### Shear modulus, maximum zone-centre phonon frequency without LO shift and elastic constant C11 of crystals of space group P4/mmm that contain oxygen

We calculate the shear modulus, maximum zone-centre phonon frequency without LO shift and elastic constant C11 of 8 crystals of space group P4/mmm that contain oxygen with PET-OMat-S in UPET, and the following table reports the results.

```
crystal    shear modulus (GPa)  max. phonon at Γ, no LO shift (cm⁻¹)  C11 (GPa)
TcWO6                    121.0                                934.53     361.99
Sr2NbVO6                  76.7                                761.84     257.41
Ca2MgNiO6                 19.6                                714.64     201.04
Sr2VGaO6                  89.0                                690.70     264.78
K2NbBiO6                  85.8                                653.57     291.73
Ba2TiMnO6                 94.0                                571.06     227.67
Fe2SnPbO6                 55.6                                567.22     177.89
CdCoO2                    50.2                                452.81     213.12
```

For the elastic constant C11, TcWO6 marks the upper end of the table at 361.99 GPa, and Fe2SnPbO6 marks the lower end at 177.89 GPa. On the whole, the shear modulus grows with the elastic constant C11, although the trend admits exceptions. One exception concerns K2NbBiO6 and Ba2TiMnO6: K2NbBiO6 has the higher elastic constant C11, 291.73 GPa compared with 227.67 GPa, but its shear modulus, 85.8 GPa, is lower than the 94.0 GPa of Ba2TiMnO6.